**Crystals of space group Cmce: density and volume per atom**

This table holds calculated density and volume per atom for 9 crystals of space group Cmce. The method was PBEsol, and the program was VASP 6.6.1. The mean atomic mass is not a calculated result. It follows from the formula.

| crystal | density (g/cm³) | volume per atom (Å³) | mean atomic mass (u) |
|---|---|---|---|
| Mg | 1.7 | 23.89 | 24.3 |
| Cs | 1.7 | 129.15 | 132.9 |
| F | 2.1 | 15.36 | 19.0 |
| Ti | 4.5 | 17.62 | 47.9 |
| As | 5.7 | 21.79 | 74.9 |
| SnO | 6.6 | 16.99 | 67.4 |
| Cr | 7.5 | 11.58 | 52.0 |
| Cu | 8.8 | 11.96 | 63.5 |
| Rh | 11.5 | 14.86 | 102.9 |

The volume per atom is largest for Cs and smallest for Cr. The two values are 129.15 Å³ and 11.58 Å³. A larger volume per atom usually goes with a lower density in this table. As goes against this. Its volume per atom is larger than that of F (21.79 Å³ against 15.36 Å³). Yet its density is higher (5.7 g/cm³ against 2.1 g/cm³). Why As is denser than F: its atoms are heavier on average. The masses are 74.9 u and 19.0 u. This is enough to offset the larger volume per atom of As.